In the following table, 7 films that contain titanium are compared by their ionisation energy, minimum direct gap and electron affinity. These values come from calculations with PBEsol in GPAW 26.7.0. A separate method, PBE, was used to relax the crystal structures before these calculations were made.

```
crystal	crystal structure	film	ionisation energy (eV)	minimum direct gap (eV)	electron affinity (eV)
TiSiO4(100)	Cmmm	9.4 Å	7.5	0.50	7.011
TiGeO4(010)	Cmmm	16.3 Å	7.7	0.88	6.793
TiSnO4(010)	Cmmm	10.1 Å	7.2	1.32	5.861
TiO2(001)	I4_1/amd	4.9 Å	6.2	2.12	4.432
TiSnPb2O6(100)	I4/m	5.7 Å	4.4	2.27	2.182
TiGe2O6(001)	C2	5.9 Å	7.8	2.84	5.027
HfTiO4(100)	I-4m2	7.8 Å	6.9	3.25	3.953
```

The ionisation energy ranges from 4.4 eV for TiSnPb2O6(100) up to 7.8 eV for TiGe2O6(001). Crystals with a higher ionisation energy mostly have a larger electron affinity as well, although this is a tendency and not a strict rule. An exception is TiGe2O6(001): its ionisation energy is higher than that of TiSiO4(100) (7.8 eV against 7.5 eV), yet its electron affinity is smaller (5.027 eV against 7.011 eV).